For 8 crystals that contain copper we have calculated the maximum zone-centre phonon frequency without LO shift and volume per atom with vdW-DF-C09, and the runs were done in SIESTA. The results are tabulated below. The column of mean atomic mass comes from the chemical formula, not from the calculations.

| crystal | structure | mean atomic mass (u) | max. phonon at Γ, no LO shift (cm⁻¹) | volume per atom (Å³) |
|---|---|---|---|---|
| GaInCu2O4 | P-3m1 | 47.0 | 723 | 12.5 |
| Al2Cu | I4/mcm | 39.2 | 326 | 14.8 |
| ScGaCu2O4 | P-3m1 | 38.2 | 742 | 11.8 |
| InCuAu2 | P4/mmm | 143.1 | 178 | 16.9 |
| CuO | wurtzite | 39.8 | 517 | 11.1 |
| Cu2Ir | CdI2 type | 106.4 | 256 | 12.6 |
| In4CuAg | I422 | 105.1 | 206 | 20.8 |
| Cu2O | Pn-3m | 47.7 | 657 | 12.8 |

The highest maximum zone-centre phonon frequency without LO shift in the table belongs to ScGaCu2O4 (742 cm⁻¹), and the lowest to InCuAu2 (178 cm⁻¹). By and large, the mean atomic mass falls as the maximum zone-centre phonon frequency without LO shift rises. Crystals whose maximum zone-centre phonon frequency without LO shift is higher tend to have a mean atomic mass that is lower. It does not hold for GaInCu2O4 against Al2Cu: maximum zone-centre phonon frequency without LO shift 723 cm⁻¹ against 326 cm⁻¹, but mean atomic mass 47.0 u against 39.2 u, so the mean atomic mass of GaInCu2O4 is higher. Splitting the table, the 4 crystals that contain oxygen average 660 cm⁻¹ in maximum zone-centre phonon frequency without LO shift, and the rest average 242 cm⁻¹.